## Point defects in crystals that contain copper and their change in volume per atom and substitution energy

Calculations with SevenNet-l3i5, run in SevenNet 0.13.0, provide the change in volume per atom and substitution energy of the 14 point defects in crystals that contain copper listed below.

| crystal | crystal structure | defect | change in volume (%) | substitution energy (eV) |
|---|---|---|---|---|
| CuPN2 | I-42d | Pt-doped, cell of 32 atoms | 2.2 | 2.6 |
| AlCuTe2 | I-42d | Si-doped, cell of 32 atoms | -0.4 | 1.4 |
| GaCuSe2 | I-42d | Tl-doped, cell of 32 atoms | 2.0 | 1.1 |
| Zn2AlCuTe4 | I-42m | Sn-doped, cell of 40 atoms | 1.2 | 0.9 |
| Cu2ZnSnS4 | I-4 | Sb-doped, cell of 32 atoms | 0.5 | 0.9 |
| SrCu2Sb2 | Cmme | Cd-doped, cell of 30 atoms | 0.1 | 0.7 |
| BaCu2AsP | I4mm | Sn-doped, cell of 25 atoms | 2.4 | 0.6 |
| CuAsS | Pnma | P-doped, cell of 24 atoms | 0.0 | 0.5 |
| CdCuGe | Ima2 | As-doped, cell of 24 atoms | 0.2 | -0.1 |
| CuBS2 | I-42d | Si-doped, cell of 32 atoms | 2.6 | -0.3 |
| NiCu6Pt | P4/mmm | Ga-doped, cell of 32 atoms | 0.6 | -0.4 |
| NiCu | P4/mmm | Pd-doped, cell of 32 atoms | 1.5 | -0.4 |
| Al4CuPt | P4/mmm | Co-doped, cell of 24 atoms | -0.7 | -0.7 |
| Cu4O3 | I4_1/amd | Zn-doped, cell of 28 atoms | 1.0 | -1.2 |

Knowing the change in volume per atom of a crystal in the table gives little indication of its substitution energy. Those 3 crystals in the table that contain aluminium average 0.0 % in change in volume per atom, while the others average 1.2 %. The change in volume per atom is largest for Si-doped CuBS2, with 2.6 %, and smallest for Co-doped Al4CuPt, with -0.7 %. All defects considered are neutral, with energies given for atoms exchanged with the pure elements.